**Computed formation energy, mean nearest-neighbour distance and electronic permittivity of selected crystals of space group P-3m1**

This table collects calculated formation energy, mean nearest-neighbour distance and electronic permittivity for 10 crystals of space group P-3m1, obtained with PBEsol in VASP. The mean atomic mass in the table is not a calculated result but follows directly from the formula.

| crystal | mean atomic mass (u) | formation energy (eV/atom) | mean nearest-neighbour distance (Å) | electronic relative permittivity |
|---|---|---|---|---|
| CsRb2I3 | 114.09 | −1.6447 | 3.79 | 3.4 |
| Cs2BrCl | 95.29 | −1.9543 | 3.52 | 2.6 |
| Cs3BrCl2 | 91.59 | −1.9574 | 3.54 | 2.6 |
| Rb3BrCl2 | 67.87 | −1.9365 | 3.30 | 2.5 |
| Na2CuBr3 | 58.21 | −1.1514 | 2.80 | 4.0 |
| K2BaS2 | 55.93 | −1.4535 | 3.08 | 3.9 |
| K3BrCl2 | 44.68 | −1.9366 | 3.16 | 2.5 |
| SrCa2S3 | 43.99 | −2.1904 | 2.86 | 5.1 |
| LuScAl2O6 | 36.99 | −3.4091 | 1.92 | 4.0 |
| Mg2ZnS3 | 35.03 | −1.1637 | 2.55 | 6.6 |

- Crystals with a larger mean nearest-neighbour distance mostly have a lower electronic permittivity.
- CsRb2I3 goes against this tendency: its mean nearest-neighbour distance is larger than that of K3BrCl2 (3.79 Å against 3.16 Å), yet its electronic permittivity is higher (3.4 against 2.5).
- On average, the electronic permittivity is 5.2 for the 3 crystals that contain sulfur and 3.1 for the rest.